Defect formation energy and maximum shift of a host atom for a set of helium interstitials

Values: defect formation energy and maximum shift of a host atom of 9 helium interstitials, obtained from r2SCAN calculations run in the unnamed plane-wave code.

```
crystal    crystal structure                             defect  defect formation energy (eV)  max. shift of a host atom (Å)
MoN                   P6_3mc  He interstitial, cell of 33 atoms                         4.325                           0.13
Cd2SeS                 I-42d  He interstitial, cell of 41 atoms                         0.456                           0.08
ThAu2                 P6/mmm  He interstitial, cell of 37 atoms                         2.075                           0.33
GaAlSb2                 P3m1  He interstitial, cell of 37 atoms                         0.419                           0.04
Sc4Ir7Si6              Im-3m  He interstitial, cell of 35 atoms                         2.647                           0.63
AgPd2Sn               P4/mmm  He interstitial, cell of 33 atoms                         2.736                           0.24
ThLuAl6                P-6m2  He interstitial, cell of 25 atoms                         3.099                           0.31
Na3InP2O8               C2/m  He interstitial, cell of 43 atoms                         0.621                           0.12
Nb3S4                 P6_3/m  He interstitial, cell of 29 atoms                         0.012                           0.00
```

Where the defect formation energy is higher, the maximum shift of a host atom tends to be larger too. Compare the He interstitial in MoN and the He interstitial in ThAu2: the defect formation energy is 4.325 eV against 2.075 eV, so higher for the He interstitial in MoN, but the maximum shift of a host atom of the He interstitial in MoN, 0.13 Å, is smaller than the 0.33 Å of the He interstitial in ThAu2. The He interstitial in ThLuAl6 is another exception: its defect formation energy is higher than that of the He interstitial in Sc4Ir7Si6 (3.099 eV against 2.647 eV), yet its maximum shift of a host atom of 0.31 Å is smaller than the 0.63 Å of the He interstitial in Sc4Ir7Si6. The maximum shift of a host atom is largest for the He interstitial in Sc4Ir7Si6, at 0.63 Å, and smallest for the He interstitial in Nb3S4, at 0.00 Å.